Volume per atom and formation energy of crystals of space group I4/mmm

With PBE+U in VASP 6.6.1, the volume per atom and formation energy were calculated for 8 crystals of space group I4/mmm. The results are listed in the table. Unlike the other columns, the mean atomic mass is taken from the formula. No calculation is needed for it.

| crystal | volume per atom (Å³) | mean atomic mass (u) | formation energy (eV/atom) |
|---|---|---|---|
| EuCd8Ag4 | 22.2 | 114.1 | −0.16 |
| Sr2FeSb2O6 | 15.1 | 51.9 | −2.02 |
| BaNd2Mn2O7 | 13.4 | 54.0 | −2.97 |
| La2Mn3Ag2O10 | 12.2 | 48.1 | −2.13 |
| Gd2Cu6As5 | 17.5 | 82.3 | −0.41 |
| Ba2SmV2O7 | 13.9 | 53.2 | −3.00 |
| K2Y2V3O10 | 12.8 | 33.5 | −2.83 |
| Ba2MnTl2O6 | 16.6 | 75.9 | −1.99 |

Of all entries, the volume per atom of EuCd8Ag4 is largest (22.2 Å³). That of La2Mn3Ag2O10 is smallest (12.2 Å³). A tendency is seen between volume per atom and mean atomic mass. Where the volume per atom is larger, the mean atomic mass is mostly higher too. Sr2FeSb2O6 is an exception. Its volume per atom is larger than that of BaNd2Mn2O7 (15.1 Å³ against 13.4 Å³). Yet its mean atomic mass, 51.9 u, is lower than that of BaNd2Mn2O7, 54.0 u.